# Calculated formation energy, elastic constant C12, elastic constant C11 and maximum zone-centre phonon frequency without LO shift for crystals that contain zinc

Below, formation energy, elastic constant C12, elastic constant C11 and maximum zone-centre phonon frequency without LO shift for 10 crystals that contain zinc. All of it was calculated in SevenNet at the SevenNet-0+D3(BJ) level.

| crystal | structure | formation energy (eV/atom) | C12 (GPa) | C11 (GPa) | max. phonon at Γ, no LO shift (cm⁻¹) |
|---|---|---|---|---|---|
| Zn5Hg2Te6S | R3m | -0.33 | 38 | 63.13 | 271.14 |
| Zn2Cd2SeS3 | R3m | -0.70 | 48 | 89.76 | 304.76 |
| Zn5Te2Se2S | R3m | -0.57 | 50 | 91.25 | 275.57 |
| Mg2Zn3Cd2S7 | R3m | -0.97 | 48 | 97.91 | 347.96 |
| ZnSnO2 | I4mm | -1.29 | 104 | 105.15 | 463.62 |
| MgZnF4 | P-42_1m | -2.91 | 90 | 125.19 | 502.05 |
| Zn2PbO4 | spinel | -1.18 | 131 | 152.64 | 569.87 |
| Zn4SiSnO8 | F-43m | -1.74 | 149 | 202.88 | 752.10 |
| MgZnGa4O8 | F-43m | -2.06 | 146 | 221.00 | 677.87 |
| ZnGeN2 | R3m | -0.16 | 120 | 265.95 | 761.68 |

Looking at elastic constant C12, the range runs from 38 GPa for Zn5Hg2Te6S up to 149 GPa for Zn4SiSnO8. Crystals with a higher elastic constant C12 tend to have a higher elastic constant C11 as well, though not in every case. Zn4SiSnO8 breaks this: its elastic constant C12 is higher than that of ZnGeN2, 149 GPa against 120 GPa, yet its elastic constant C11 is lower, 202.88 GPa against 265.95 GPa. For the 4 crystals that contain sulfur, the mean elastic constant C12 comes to 46 GPa. The others average 123 GPa.